The table below lists the band gaps of 12 crystals that contain lead, as calculated with HSE06 in VASP 6.6.1. All structures used here had been relaxed beforehand, with r2SCAN. It should be kept in mind that the mean atomic mass depends only on the formula and is not a computed result.

```
crystal              mean atomic mass (u)  band gap (eV)
LaNbPb2O6 (P4/mmm)                  74.22          0.632
Sn3PbO8 (Immm)                      57.61          1.868
ZrTi2Pb3O9 (P4/mmm)                 63.50          2.763
HgPbTeS (Pmm2)                     141.86          0.000
ZrHf2Pb3O9 (Cm)                     80.92          4.120
CaPbF4 (P4/mmm)                     53.88          5.808
HfPbSb2S2 (P4mm)                   115.56          0.000
Sn4PbTe5 (I4/mmm)                  132.00          0.372
CaPbPBr (Pmm2)                      89.54          0.547
Zn2PbS3 (P-3m1)                     72.36          0.656
CaHf2PbO6 (P4/mmm)                  70.03          4.265
Zn2Pb2SeS3 (P3m1)                   90.04          1.278
```

As a rule, though not without exceptions, the band gap is smaller for those crystals whose mean atomic mass is higher. The trend does not hold for ZrHf2Pb3O9 and Sn3PbO8: although ZrHf2Pb3O9 has the higher mean atomic mass of the two (80.92 u against 57.61 u), its band gap of 4.120 eV is larger than the 1.868 eV of Sn3PbO8. A further exception is given by Zn2Pb2SeS3 and LaNbPb2O6: Zn2Pb2SeS3 has the higher mean atomic mass (90.04 u against 74.22 u), yet its band gap of 1.278 eV is larger than the 0.632 eV found for LaNbPb2O6. Averaged over the 3 crystals that contain calcium, the band gap comes to 3.540 eV, against 1.299 eV for the crystals that do not.